Using UPET with PET-OMat-S, I obtained the shear modulus, elastic constant C33, elastic constant C12 and mean nearest-neighbour distance of 15 crystals that contain selenium, listed in the table below.

| crystal | shear modulus (GPa) | C33 (GPa) | C12 (GPa) | mean nearest-neighbour distance (Å) |
|---|---|---|---|---|
| GeSnSeS (R3m) | 20.85 | 35.5 | 22 | 2.719 |
| Cd2SeS (P3m1) | 16.09 | 80.4 | 41 | 2.602 |
| V2PSe (P-6m2) | 91.64 | 264.7 | 69 | 2.431 |
| Cd5Se4S (R3m) | 15.56 | 76.7 | 35 | 2.650 |
| K4SeS (R-3m) | 7.93 | 27.6 | 13 | 3.259 |
| MnFePb4Te2Se4 (P3m1) | 19.32 | 74.1 | 31 | 2.929 |
| WSeO6 (P4/mmm) | 111.59 | 432.3 | 11 | 1.873 |
| MgCd2SeS2 (P3m1) | 16.94 | 84.4 | 39 | 2.559 |
| Ni2SeS (R3m) | 48.99 | 169.8 | 63 | 2.291 |
| Cd5HgSe4S2 (P3m1) | 15.45 | 75.6 | 38 | 2.637 |
| LiAlSe2 (R3m) | 16.09 | 45.3 | 28 | 2.380 |
| SnPb4TeSe4 (R3m) | 20.36 | 51.1 | 22 | 3.091 |
| MgHg4Te2Se3 (R3m) | 13.53 | 62.5 | 29 | 2.735 |
| Al3CuAs2Se2 (P-4m2) | 34.04 | 93.5 | 28 | 2.452 |
| Zn3SeS2 (I-4m2) | 31.29 | 89.8 | 27 | 2.387 |

The elastic constant C33 and the mean nearest-neighbour distance mostly move in opposite directions in this table: a higher elastic constant C33 usually goes with a smaller mean nearest-neighbour distance. This does not hold for Cd2SeS and LiAlSe2. Although the elastic constant C33 of Cd2SeS is higher (80.4 GPa compared with 45.3 GPa), its mean nearest-neighbour distance of 2.602 Å is larger than the 2.380 Å of LiAlSe2.